The table lists 7 crystals that contain lead with their formation energy and minimum direct gap, calculated with PBEsol in GPAW 26.7.0.

| crystal | structure | formation energy (eV/atom) | minimum direct gap (eV) |
|---|---|---|---|
| Mg2Pb3SeS4 | Imm2 | -0.8302 | 1.0 |
| BaTi2PbO6 | Pmm2 | -2.7721 | 2.1 |
| Pb2TeO5 | C2/c | -1.2066 | 2.2 |
| PbAs2O6 | P-31m | -1.3184 | 2.6 |
| Ca2PbF6 | P-3m1 | -3.3816 | 4.9 |
| Cd4Pb4SeS7 | Cm | -0.4689 | 1.6 |
| CaWPb2O6 | Fm-3m | -1.9487 | 2.3 |

Where the formation energy is higher, the minimum direct gap is mostly smaller. PbAs2O6 and BaTi2PbO6 run against this. PbAs2O6 has the higher formation energy (-1.3184 eV/atom against -2.7721 eV/atom), but its minimum direct gap, 2.6 eV, is larger than the 2.1 eV of BaTi2PbO6. Formation energy: maximum for Cd4Pb4SeS7 (-0.4689 eV/atom), minimum for Ca2PbF6 (-3.3816 eV/atom).